### Effective hole masses of crystals that contain sulfur

Listed here are 9 crystals that contain sulfur with their effective hole masses. The values come from calculations with LDA (VWN), run in FLEUR. Relaxed structures served as input, obtained beforehand with PBE+D3(BJ). Unlike the other columns, the mean atomic mass requires no calculation beyond the formula.

```
crystal   structure  mean atomic mass (u)  hole mass (mₑ)
WMoSe2S2      P-6m2                    84            0.75
PtSnS4         P2/m                    74            0.45
ZrPtS4         P2/m                    69            0.51
BaBiS2F      P4/nmm                    86            0.91
SiSn3S8       P-3m1                    53            1.00
HfS2      CdI2 type                    81            0.61
HfPtS4         P2/m                    84            0.55
Sb2Te2S         R3m                   106            0.23
W2Se3S         P3m1                   106            0.80
```

In this set the effective hole mass is largest for SiSn3S8 (1.00 mₑ) and smallest for Sb2Te2S (0.23 mₑ). The mean atomic mass gives little guide to the effective hole mass here. Among the 3 crystals that contain platinum, the effective hole mass averages 0.50 mₑ. The remaining crystals average 0.72 mₑ.